# Crystals that contain cadmium and their calculated volume per atom, Young's modulus and Poisson's ratio

UPET calculations at the PET-OMAD-S level were carried out for 8 crystals that contain cadmium, and the resulting volume per atom, Young's modulus and Poisson's ratio are tabulated below. Unlike the other values, the mean atomic mass follows from the chemical formula.

| crystal | volume per atom (Å³) | Young's modulus (GPa) | mean atomic mass (u) | Poisson's ratio |
|---|---|---|---|---|
| K4CdBi2 (R-3m) | 45.7 | 13 | 98.1 | 0.2938 |
| Cd4TeSe2S (P3m1) | 28.7 | 41 | 95.9 | 0.3618 |
| TlCd2AgSe4 (I-42m) | 28.3 | 42 | 106.6 | 0.3573 |
| Cd6Te5Se (P2/m) | 26.2 | 60 | 116.0 | 0.3172 |
| Cd6Sn2TeSe7 (Pm) | 23.9 | 67 | 99.5 | 0.3105 |
| BeCdSeS (P3m1) | 20.6 | 68 | 58.1 | 0.3215 |
| Li2ZnCdAs2 (P-4m2) | 18.5 | 86 | 56.9 | 0.2317 |
| CdPt3 (Cu3Au type) | 15.7 | 156 | 174.4 | 0.3669 |

The highest Young's modulus in the table is found for CdPt3 (156 GPa), the lowest for K4CdBi2 (13 GPa). The crystals are ranked by volume per atom in precisely the inverse order to their ranking by Young's modulus.